Calculations with RPBE in GPAW supply the maximum gap near the Fermi level and maximum atomic spin moment of 6 point defects in crystals that contain zinc, and the table collects the results. The structures used here were not relaxed with the same method but had been relaxed beforehand with PBE.

| crystal | crystal structure | defect | max. gap near the Fermi level (eV) | max. spin moment of an atom (μB) |
|---|---|---|---|---|
| MgZnSe2 | P-4m2 | 25% Fe | 0.571 | 3.217 |
| ZnGeO3 | R-3 | 25% Ga | 2.129 | 0.087 |
| Mg3ZnO4 | C2/m | 12.5% N | 2.338 | 0.215 |
| ZnCdW2O8 | P2 | Li interstitial, cell of 25 atoms | 2.876 | 0.241 |
| Mg5ZnO6 | P2/m | 8.33% N | 2.787 | 0.208 |
| MgZnGe2O6 | R3 | 25% Ga | 2.712 | 0.101 |

In this table, the maximum gap near the Fermi level and the maximum atomic spin moment show no clear relation to each other. MgZnSe2 with 25% Fe stands out with a maximum atomic spin moment of 3.217 μB, the largest in the table, while the maximum atomic spin moment of ZnGeO3 with 25% Ga, at 0.087 μB, is the smallest.